## Calculated mean nearest-neighbour distance, lattice parameter b and lattice parameter c for crystals of space group Pmn2_1 that contain germanium

For 6 crystals of space group Pmn2_1 that contain germanium, the mean nearest-neighbour distance, lattice parameter b and lattice parameter c were calculated with HSE06, using the unnamed plane-wave code, and the results are collected in the following table. The mean atomic mass follows from the formula and is therefore not a calculated result.

```
crystal     mean nearest-neighbour distance (Å)  mean atomic mass (u)  b (Å)  c (Å)
CoPtSiGe                                   2.33                  88.7   5.34   5.98
IrGeP                                      2.35                  98.6   5.38   6.08
NiPtSiGe                                   2.36                  88.6   5.48   5.86
TiPtSiGe                                   2.52                  85.9   5.59   6.28
PdPtSiGe                                   2.44                 100.6   5.73   6.06
FeAg2GeSe4                                 2.45                  82.5   7.35   6.85
```

As the lattice parameter b increases, the mean nearest-neighbour distance mostly increases too. An exception is PdPtSiGe. Its lattice parameter b of 5.73 Å exceeds the 5.59 Å of TiPtSiGe, but its mean nearest-neighbour distance, 2.44 Å, is smaller than that of TiPtSiGe, 2.52 Å. The lattice parameter b ranges from 5.34 Å for CoPtSiGe to 7.35 Å for FeAg2GeSe4.